Results: minimum direct gaps of crystals that contain arsenic

The table below lists the minimum direct gaps of 9 crystals that contain arsenic, as calculated with AM05 in Quantum ESPRESSO. All structures were relaxed beforehand with r2SCAN, and these geometries were kept for the present calculations. The mean atomic mass in the table is not a calculated result but follows from the chemical formula.

```
crystal,structure,minimum direct gap (eV),mean atomic mass (u)
AgHgAsS3,Cc,1.249,79.9
AlIn3As2P2,C2,0.615,72.9
Al2InAs3,P3m1,0.780,65.6
Al3In2As3P2,R3m,0.814,59.7
Al3SbAsP,P3m1,0.658,51.4
Al3Ga2As3P2,R3m,1.256,50.7
As2O3,P-3m1,1.612,39.6
CaAlAsO,P6_3mc,2.378,39.5
Al3B2As3P2,R3m,0.528,38.9
```

No tendency linking the mean atomic mass to the minimum direct gap could be identified from these data. A comparison of As2O3 and CaAlAsO shows that a similar mean atomic mass (39.6 u, 39.5 u) does not imply a similar minimum direct gap (1.612 eV, 2.378 eV).